This table collects calculated volume per atom, minimum optical phonon frequency and density for 17 crystals of three elements. The method throughout is PET-OMAD-S, and the program is UPET. The mean atomic mass listed here follows from the formula alone and is not an output of the calculations.

| crystal | volume per atom (Å³) | mean atomic mass (u) | min. optical phonon at Γ (cm⁻¹) | density (g/cm³) |
|---|---|---|---|---|
| MgHgO2 (R-3m) | 13.3 | 64.2 | 121.2 | 8.0 |
| TiNbAl10 (R-3) | 15.9 | 34.2 | 141.5 | 3.6 |
| Ru2SiGe (P2_1) | 13.5 | 75.7 | 124.2 | 9.3 |
| GeSn2C (P3m1) | 21.6 | 80.5 | 57.5 | 6.2 |
| GePb2C2 (R3m) | 18.4 | 102.2 | 17.7 | 9.2 |
| ZnCdTe2 (P3m1) | 31.1 | 108.2 | 33.3 | 5.8 |
| TaNbGe (P3m1) | 17.8 | 115.5 | 124.1 | 10.8 |
| Sc2PbTe4 (Pnma) | 29.5 | 115.4 | 22.5 | 6.5 |
| InAg6Pb (P4/mmm) | 18.5 | 121.2 | 50.2 | 10.9 |
| Cd7SeS6 (R3m) | 25.2 | 75.6 | 20.4 | 5.0 |
| Pt3SnS4 (Pmmm) | 20.2 | 104.0 | -48.3 | 8.6 |
| Ti4Al3In (Cmmm) | 16.4 | 48.4 | 143.5 | 4.9 |
| InAgSn (P3m1) | 22.6 | 113.8 | 58.6 | 8.4 |
| GeSn2Pb (P3m1) | 33.1 | 129.3 | 19.9 | 6.5 |
| Ta2VC3 (Immm) | 10.3 | 74.8 | 49.6 | 12.1 |
| K10BrN3 (P-6m2) | 35.6 | 36.6 | -35.8 | 1.7 |
| ScTi6W (P-6m2) | 17.0 | 64.5 | 84.7 | 6.3 |

Broadly, the minimum optical phonon frequency moves against the volume per atom: a larger volume per atom mostly goes with a lower minimum optical phonon frequency. One exception is TaNbGe. Its volume per atom is larger than that of Ta2VC3 (17.8 Å³ against 10.3 Å³), yet its minimum optical phonon frequency is higher (124.1 cm⁻¹ against 49.6 cm⁻¹).

The highest minimum optical phonon frequency in the table belongs to Ti4Al3In (143.5 cm⁻¹). The lowest minimum optical phonon frequency belongs to Pt3SnS4 (-48.3 cm⁻¹). For the 3 crystals that contain titanium, the mean minimum optical phonon frequency comes to 123.2 cm⁻¹. The remaining crystals give a mean of 43.9 cm⁻¹.

When checking the phonon frequencies below, look first for negative entries. Each of them marks an imaginary frequency, which means the structure is not stable in the form listed.